This table covers 9 crystals that contain germanium. Their c-axis thermal expansion coefficient at 300 K and Poisson's ratio were calculated with PBEsol using VASP.

| crystal | c-axis thermal expansion coefficient at 300 K (×10⁻⁶/K) | Poisson's ratio |
|---|---|---|
| ZrHfGe2 (P4/mmm) | 8.09 | 0.32 |
| HfGeS (P4/nmm) | 7.20 | 0.23 |
| SiGe (P-3m1) | 4.05 | 0.22 |
| CaGeBH (P3m1) | 14.13 | 0.17 |
| SiGe2Sn (P-4m2) | 5.63 | 0.24 |
| VSiGe (I4mm) | 10.99 | 0.19 |
| BaScGeH (P-6m2) | 32.28 | 0.26 |
| Mg2Ge (P4/nmm) | 13.26 | 0.26 |
| BaGaGeH (P3m1) | 18.74 | 0.19 |

In this set the c-axis thermal expansion coefficient at 300 K is largest for BaScGeH (32.28 ×10⁻⁶/K) and smallest for SiGe (4.05 ×10⁻⁶/K). The c-axis thermal expansion coefficient at 300 K gives little guide to the Poisson's ratio here.